We calculated change in volume per atom and substitution energy for 11 point defects in crystals that contain calcium with MACE-MPA-0, using MACE 0.3.16, and put the results in the table below.

| crystal | crystal structure | defect | change in volume (%) | substitution energy (eV) |
|---|---|---|---|---|
| Ca3SiO | Imma | S-doped, cell of 30 atoms | 4.377 | 3.7 |
| CaCuH3 | cubic perovskite | Ga-doped, cell of 40 atoms | 1.955 | 1.9 |
| KCaCO3F | P-6m2 | Rb-doped, cell of 28 atoms | 1.554 | 0.2 |
| CaSi2 | R-3m | Sr-doped, cell of 24 atoms | 1.337 | 0.2 |
| CaPdBr6 | R-3 | Ag-doped, cell of 32 atoms | 1.324 | 1.1 |
| CaPd2Si2 | I4/mmm | As-doped, cell of 25 atoms | 0.801 | 0.0 |
| CaMgNi4 | F-43m | Cd-doped, cell of 24 atoms | 0.703 | 0.3 |
| CaZrS3 | Pnma | As-doped, cell of 40 atoms | 0.008 | 2.1 |
| CaHg | CsCl type | Al-doped, cell of 32 atoms | -0.346 | 0.7 |
| CaPd5 | P6/mmm | Ti-doped, +1.6% biaxial strain in the (0001) plane, cell of 36 atoms | -0.594 | 1.6 |
| CaMgF4 | I4_1md | Al-doped, cell of 24 atoms | -5.601 | 2.6 |

The largest change in volume per atom in the table belongs to S-doped Ca3SiO, at 4.377 %, and the smallest to Al-doped CaMgF4, at -5.601 %. As far as this table goes, substitution energy and change in volume per atom look unrelated. Of the crystals listed, 3 contain silicon. Their change in volume per atom averages 2.172 %, against -0.125 % for the remaining ones. A note on the defects: they are neutral, and the energies assume atoms are exchanged with the pure elements.